## Formation energy, density of states near the Fermi level and volume per atom for a set of crystals that contain aluminium

We have now completed rVV10 calculations in VASP for 16 crystals that contain aluminium, and the table below gives the resulting formation energy, density of states near the Fermi level and volume per atom for each of them.

| crystal | structure | formation energy (eV/atom) | DOS within 0.2 eV of the Fermi level (states/eV per atom) | volume per atom (Å³) |
|---|---|---|---|---|
| AlGaSbN | P3m1 | -0.09 | 0.285 | 19.83 |
| Al4Ni3Pd | P4/mmm | -0.69 | 0.400 | 12.87 |
| Ti4AlGaC2 | P-6m2 | -0.72 | 0.359 | 14.01 |
| Ta2Al3Co | R-3m | -0.42 | 0.824 | 14.92 |
| AlAs2P | P-3m1 | -0.04 | 0.242 | 23.15 |
| Ti4AlSiC2 | P-6m2 | -0.72 | 0.408 | 13.59 |
| Ti4AlGeC2 | P-6m2 | -0.74 | 0.402 | 13.90 |
| AlBP2 | P3m1 | 0.01 | 0.298 | 15.44 |
| Ti4AlPbC2 | P-6m2 | -0.60 | 0.371 | 15.07 |
| Al4BiSb3 | I4mm | 0.03 | 0.203 | 28.72 |
| AlBAs2 | P-3m1 | 0.18 | 0.376 | 18.92 |
| Al2IN | P-6m2 | -0.37 | 0.182 | 21.62 |
| Ta2Al3Ni | R-3m | -0.48 | 0.533 | 15.01 |
| AlBAs2 | P3m1 | 0.25 | 0.318 | 18.11 |
| Al4Ni3Ag | P4/mmm | -0.50 | 0.337 | 13.33 |
| Ta2Al3Pt | R-3m | -0.58 | 0.449 | 15.93 |

As the volume per atom becomes larger, the formation energy generally becomes higher as well, though a few crystals may depart from this pattern. The comparison between AlAs2P and AlBAs2 (P3m1) runs the other way. Although the volume per atom of AlAs2P is larger, at 23.15 Å³ against 18.11 Å³, its formation energy is lower, at -0.04 eV/atom against 0.25 eV/atom.

The formation energy ranges from -0.74 eV/atom for Ti4AlGeC2 up to 0.25 eV/atom for AlBAs2 (P3m1). Taking the mean formation energy separately, we obtain 0.15 eV/atom for the 3 crystals that contain boron and -0.46 eV/atom for all others.